Calculated mean nearest-neighbour distance and band gap of single layers that contain selenium

We calculated the mean nearest-neighbour distance and band gap of 6 single layers that contain selenium with AM05 in SIESTA 5.4.2 and give the results in the table.

<table>
<tr><th>crystal</th><th>mean nearest-neighbour distance (Å)</th><th>band gap (eV)</th></tr>
<tr><td>TaSe2</td><td>2.604</td><td>0.0</td></tr>
<tr><td>AgBiSb2Se6</td><td>2.635</td><td>0.3</td></tr>
<tr><td>AgBiAs2Se6</td><td>2.477</td><td>0.5</td></tr>
<tr><td>AgBiP2Se6</td><td>2.358</td><td>1.4</td></tr>
<tr><td>GeBiSbSe4</td><td>2.810</td><td>0.0</td></tr>
<tr><td>NbSeI2</td><td>2.568</td><td>0.7</td></tr>
</table>

In most cases a crystal whose mean nearest-neighbour distance is larger than another's has a band gap that is smaller. This does not hold for AgBiSb2Se6 against TaSe2. With 2.635 Å its mean nearest-neighbour distance is larger than the 2.604 Å of TaSe2, but its band gap is larger: 0.3 eV compared with 0.0 eV. The largest mean nearest-neighbour distance in the set belongs to GeBiSbSe4 at 2.810 Å, the smallest to AgBiP2Se6 at 2.358 Å.